**Density of states near the Fermi level, mean nearest-neighbour distance, maximum atomic spin moment and surface energy across films that contain platinum**

So what we're looking at is density of states near the Fermi level, mean nearest-neighbour distance, maximum atomic spin moment and surface energy for 10 films that contain platinum, all calculated with PBEsol in the unnamed code.

| crystal | crystal structure | film | DOS within 0.2 eV of the Fermi level (states/eV per atom) | mean nearest-neighbour distance (Å) | max. spin moment of an atom (μB) | surface energy (J/m²) |
|---|---|---|---|---|---|---|
| NiPt3(001) | C2/c | 6.6 Å | 1.8 | 2.630 | 1.01 | 1.920 |
| CoCuPt2(110) | Pmmm | 8.6 Å | 1.0 | 2.564 | 2.02 | 1.938 |
| CoPt3(111) | Cu3Au type | 8.8 Å | 1.5 | 2.651 | 2.03 | 1.939 |
| MnPt3(111) | Cu3Au type | 20.1 Å | 0.9 | 2.719 | 3.91 | 2.010 |
| Fe3Pt(111) | Cu3Au type | 6.4 Å | 1.3 | 2.577 | 2.82 | 2.273 |
| MnFeNiPt(110) | P4mm | 11.4 Å | 0.8 | 2.467 | 3.87 | 2.309 |
| FeNi2Pt2(10-11) | R-3m | 6.9 Å | 1.4 | 2.450 | 2.78 | 2.325 |
| Ni2Pt(001) | Immm | 11.6 Å | 1.7 | 2.501 | 0.82 | 2.364 |
| Co2Ni2Pt(11-20) | R3m | 7.7 Å | 1.3 | 2.378 | 1.95 | 2.401 |
| CoPt(11-20) | WC type | 5.4 Å | 1.4 | 2.439 | 2.03 | 2.443 |

Among these crystals, CoPt(11-20) has the highest surface energy, 2.443 J/m², while NiPt3(001) has the lowest, 1.920 J/m². There's a tendency here in the other direction. Where the mean nearest-neighbour distance is larger, the surface energy is usually lower. If you compare MnPt3(111) with NiPt3(001), it goes against the trend. MnPt3(111) has the larger mean nearest-neighbour distance (2.719 Å against 2.630 Å), and still its surface energy (2.010 J/m²) is higher than that of NiPt3(001) (1.920 J/m²).